### A table of lattice parameter b, formation energy, lattice parameter c and volume per atom for crystals of space group Fmmm that contain silicon

Using the unnamed code with PBEsol, the lattice parameter b, formation energy, lattice parameter c and volume per atom of 7 crystals of space group Fmmm that contain silicon were calculated, and they are listed in the following table.

| crystal | b (Å) | formation energy (eV/atom) | c (Å) | volume per atom (Å³) |
|---|---|---|---|---|
| TiMoSi | 8.2477 | -0.6058 | 8.54 | 14.5 |
| TaMoSi | 8.4133 | -0.4577 | 8.58 | 15.0 |
| HfMoSi | 8.3910 | -0.5447 | 8.93 | 15.9 |
| ZrMoSi | 8.3420 | -0.5737 | 9.00 | 16.1 |
| AgSi4 | 6.0807 | 0.2883 | 11.55 | 17.3 |
| CdSi4 | 5.9389 | 0.2854 | 12.94 | 18.5 |
| HgSi4 | 5.9305 | 0.2802 | 13.09 | 18.7 |

Crystals with a larger volume per atom mostly have a higher formation energy as well. Compared with TaMoSi, ZrMoSi has a larger volume per atom (16.1 Å³ against 15.0 Å³) but a lower formation energy (-0.5737 eV/atom against -0.4577 eV/atom), which runs against the trend. The formation energy ranges from -0.6058 eV/atom for TiMoSi to 0.2883 eV/atom for AgSi4.